Maximum shift of a host atom and defect formation energy of carbon interstitials

I calculated the maximum shift of a host atom and defect formation energy of 8 carbon interstitials with MACE-MPA-0, using MACE, and the table lists the results.

```
crystal   crystal structure                                                                       defect  max. shift of a host atom (Å)  defect formation energy (eV)
Nb2CS              P6_3/mmc                                             C interstitial, cell of 33 atoms                            0.7                         2.929
ZnAg3              P6_3/mmc                                             C interstitial, cell of 25 atoms                            0.2                         3.587
TaSi2                P6_422                                             C interstitial, cell of 28 atoms                            0.3                         3.446
LaZnPd2            P6_3/mmc                                             C interstitial, cell of 33 atoms                            0.4                         2.082
AuPd                   R-3m  C interstitial, +0.75% biaxial strain in the (0001) plane, cell of 33 atoms                            0.1                         2.024
Sb                     R-3m                                             C interstitial, cell of 33 atoms                            0.6                         3.197
Al3Rh2Ir               Cmmm                                             C interstitial, cell of 25 atoms                            0.4                         4.060
C                   diamond                                             C interstitial, cell of 55 atoms                            0.6                         7.971
```

In this table the maximum shift of a host atom and the defect formation energy show no clear relation. I find the largest maximum shift of a host atom for the C interstitial in Nb2CS and the smallest for the C interstitial in AuPd, at 0.7 Å and 0.1 Å respectively. The defect energies are for neutral defects, with atoms exchanged with the pure elements.